Crystals that contain barium: volume per atom, formation energy and density

The table lists volume per atom, formation energy and density for 13 crystals that contain barium. All values were calculated with WC in SIESTA.

| crystal | volume per atom (Å³) | formation energy (eV/atom) | density (g/cm³) |
|---|---|---|---|
| Ba2TiSnO6 (P4/mmm) | 13.5 | -2.82 | 6.6 |
| BaPbH6 (R-3m) | 13.1 | 0.04 | 5.6 |
| BaGaCuP2 (I-4m2) | 19.9 | -0.65 | 5.5 |
| BaCa (CsCl type) | 47.1 | 0.02 | 3.1 |
| BaCaSi4 (P2/m) | 23.1 | -0.45 | 3.5 |
| Ba3HfTi2O9 (P-3m1) | 13.1 | -3.53 | 7.0 |
| Ba4HfSnO8 (C2/m) | 16.4 | -3.04 | 7.0 |
| KBa2Bi3O9 (P-3m1) | 16.5 | -1.63 | 7.3 |
| BaSrCoNiO5 (Pmmm) | 12.5 | -1.97 | 6.2 |
| Ba4SeS7 (P1) | 29.0 | -1.62 | 4.1 |
| BaSrSi4 (P2/m) | 24.0 | -0.48 | 3.9 |
| Ba2TaBiO6 (C2/m) | 15.7 | -2.71 | 8.0 |
| BaCaY2Mg8 (P3m1) | 27.2 | -0.08 | 2.8 |

The density ranges from 2.8 g/cm³ for BaCaY2Mg8 to 8.0 g/cm³ for Ba2TaBiO6. Crystals with a higher formation energy mostly have a lower density. The tendency does not hold for BaPbH6 and BaCaSi4. Here BaPbH6 has the higher formation energy, 0.04 eV/atom against -0.45 eV/atom, but a higher density, 5.6 g/cm³ against 3.5 g/cm³. KBa2Bi3O9 and Ba2TiSnO6 also break the trend. The formation energy is higher for KBa2Bi3O9: -1.63 eV/atom against -2.82 eV/atom. The density of KBa2Bi3O9 is nevertheless higher than that of Ba2TiSnO6, at 7.3 g/cm³ against 6.6 g/cm³. KBa2Bi3O9 and Ba4SeS7 have nearly the same formation energy, -1.63 eV/atom and -1.62 eV/atom. Their densities differ clearly: 7.3 g/cm³ against 4.1 g/cm³. The 3 crystals that contain calcium have a mean density of 3.1 g/cm³. The others have a mean of 6.1 g/cm³.